Calculations with PET-MAD-S 1.6 in UPET 0.3.1 give the outward shift of the neighbours and defect formation energy of 16 point defects in crystals that contain niobium, collected in the table.

\begin{tabular}{lrrrr}
\hline
crystal & crystal structure & defect & mean outward shift of neighbours (Å) & defect formation energy (eV) \\
\hline
Nb2Si3C5 & P3m1 & C vacancy (site 2 of 5), cell of 39 atoms & 0.0 & 2.296 \\
NbS2 & – & S vacancy, sheet, cell of 35 atoms & 0.4 & -0.094 \\
ZrNbN2 & P-6m2 & Nb vacancy, cell of 35 atoms & 0.1 & 3.253 \\
TaNbRu6 & P4/mmm & Ru vacancy (next to 4 Nb and 8 Ru), cell of 31 atoms & 0.0 & 1.953 \\
Zr2HfNbO8 & I-42m & Nb-on-Zr antisite, cell of 24 atoms & 0.0 & 3.703 \\
Ta2NbIr & Heusler & Ta vacancy, cell of 31 atoms & 0.0 & 2.347 \\
NbGe2 & P6\_222 & Ge-on-Nb antisite, cell of 27 atoms & 0.1 & 2.907 \\
Nb2AsP & Cm & As-on-P antisite (site 1 of 3), cell of 36 atoms & 0.0 & 0.645 \\
ZrNbC2 & R-3m & Nb vacancy, cell of 27 atoms & 0.1 & 6.648 \\
Nb4PC2S & P-6m2 & S-on-P antisite, +2.4\% biaxial strain in the (0001) plane, cell of 32 atoms & 0.0 & -0.309 \\
Ti5Nb & P6/mmm & Nb-on-Ti antisite (14-fold site), cell of 36 atoms & 0.0 & 0.160 \\
NbCu2 & cubic Laves & Nb vacancy, cell of 23 atoms & 0.0 & 2.459 \\
Nb & bcc & Nb vacancy, cell of 31 atoms & -0.1 & 2.633 \\
HfNbCN & P4/mmm & N vacancy, cell of 31 atoms & 0.0 & 2.934 \\
Nb7MoN8 & Pmm2 & Nb vacancy (site 2 of 5), cell of 31 atoms & 0.1 & 1.886 \\
NbZn3 & Cu3Au type & Zn vacancy, cell of 31 atoms & 0.0 & 2.044 \\
\hline
\end{tabular}

The data give no clear link between the defect formation energy and the outward shift of the neighbours. With 6.648 eV, the Nb vacancy in ZrNbC2 shows the highest defect formation energy. The S-on-P antisite in Nb4PC2S shows the lowest, with -0.309 eV. A mean defect formation energy of 4.535 eV is found for the 3 crystals that contain zirconium, against 1.682 eV for all others.